The values below were calculated, not measured. They cover volume per atom and density for 13 crystals that contain tungsten and were obtained with RPBE in GPAW.

| crystal | structure | volume per atom (Å³) | density (g/cm³) |
|---|---|---|---|
| Al5W | P6_322 | 15.753 | 5.6 |
| TaAl4W | P4/mmm | 16.307 | 8.0 |
| TaWSi4 | P4/mmm | 14.410 | 9.2 |
| TaWGe4 | P4/mmm | 16.166 | 11.2 |
| WGe2 | I4/mmm | 15.662 | 11.6 |
| TiW | CsCl type | 16.365 | 11.8 |
| WC | zinc blende | 13.136 | 12.4 |
| WMo | R-3m | 16.582 | 14.0 |
| AgW | CsCl type | 16.904 | 14.3 |
| WMo | Cmmm | 16.148 | 14.4 |
| Au3W | Fm-3m | 17.784 | 18.1 |
| AuW | CsCl type | 17.214 | 18.4 |
| AuW3 | Fm-3m | 16.836 | 18.5 |

A tendency showed between volume per atom and density: the two mostly rose together. The comparison of TaAl4W with WC ran the other way. With 16.307 Å³ against 13.136 Å³, TaAl4W had the larger volume per atom, yet its density of 8.0 g/cm³ was lower than the 12.4 g/cm³ of WC. Densities follow from mean atomic mass divided by volume per atom. For mass in u and volume in Å³, a factor of 1.6605 gives the value in g/cm³. At the top of the range in volume per atom stood Au3W with 17.784 Å³, and at the bottom WC with 13.136 Å³.